**Values of minimum direct gap and formation energy in crystals that contain tin**

For 10 crystals that contain tin, the table reports the minimum direct gap and formation energy as calculated with rev-vdW-DF2 in Quantum ESPRESSO 7.5.

| crystal | structure | minimum direct gap (eV) | formation energy (eV/atom) |
|---|---|---|---|
| BaSnF4 | P4/nmm | 3.61 | -3.24 |
| MgSnP2S6 | C2 | 2.05 | -0.64 |
| Ge3SnI8 | P-6m2 | 1.84 | -0.54 |
| Ge3SnI8 | P3m1 | 1.61 | -0.70 |
| Sn2SbS2Br3 | Cmc2_1 | 0.88 | -0.71 |
| SnPb4Te4S | R3m | 0.52 | -0.42 |
| SnPb4Te4Se | R3m | 0.51 | -0.41 |
| Ge3SnSe2S2 | Imm2 | 0.47 | -0.34 |
| Sn4Se3S | Pmm2 | 0.38 | -0.48 |
| SnAsSe3 | R-3 | 0.38 | -0.13 |

A larger minimum direct gap generally goes along with a lower formation energy in this table, although the trend is not strict. Compared with Sn2SbS2Br3, MgSnP2S6 has a larger minimum direct gap (2.05 eV against 0.88 eV) and still a formation energy that is higher (-0.64 eV/atom against -0.71 eV/atom). Likewise, SnPb4Te4Se has a larger minimum direct gap than Sn4Se3S (0.51 eV against 0.38 eV) and still a higher formation energy (-0.41 eV/atom against -0.48 eV/atom). At -0.13 eV/atom, the formation energy of SnAsSe3 is the highest in the table. The lowest formation energy belongs to BaSnF4, with -3.24 eV/atom. Calculations of this kind do not show whether all of these crystals can be made. Some of them exist only on paper.